## Computed Debye temperature, Poisson's ratio, maximum zone-centre phonon frequency without LO shift and formation energy for crystals of space group Pmmn

What follows are the calculated Debye temperature, Poisson's ratio, maximum zone-centre phonon frequency without LO shift and formation energy of 8 crystals of space group Pmmn. The method was PET-OMat-S, and the program was UPET.

| crystal | elastic Debye temperature (K) | Poisson's ratio | max. phonon at Γ, no LO shift (cm⁻¹) | formation energy (eV/atom) |
|---|---|---|---|---|
| ScInN2 | 571.80 | 0.26 | 544.5 | -0.823 |
| WSiGe | 478.38 | 0.21 | 401.7 | -0.111 |
| NiPd | 326.73 | 0.36 | 233.8 | 0.030 |
| Cu3Ag | 251.59 | 0.39 | 217.0 | 0.082 |
| HfVNi4 | 347.94 | 0.35 | 280.9 | -0.321 |
| CoCu | 407.90 | 0.32 | 265.7 | 0.110 |
| CuAg | 222.01 | 0.39 | 194.6 | 0.119 |
| CoCu2Sn | 277.41 | 0.37 | 234.2 | 0.087 |

There is a clear tendency here. The Poisson's ratio is usually lower when the Debye temperature is higher. ScInN2 and WSiGe break the pattern. The Debye temperature of ScInN2, 571.80 K, is higher than the 478.38 K of WSiGe. Even so, its Poisson's ratio is higher: 0.26 against 0.21. On average, the Debye temperature is 289.73 K for the 4 crystals that contain copper. For the rest, it is 431.21 K.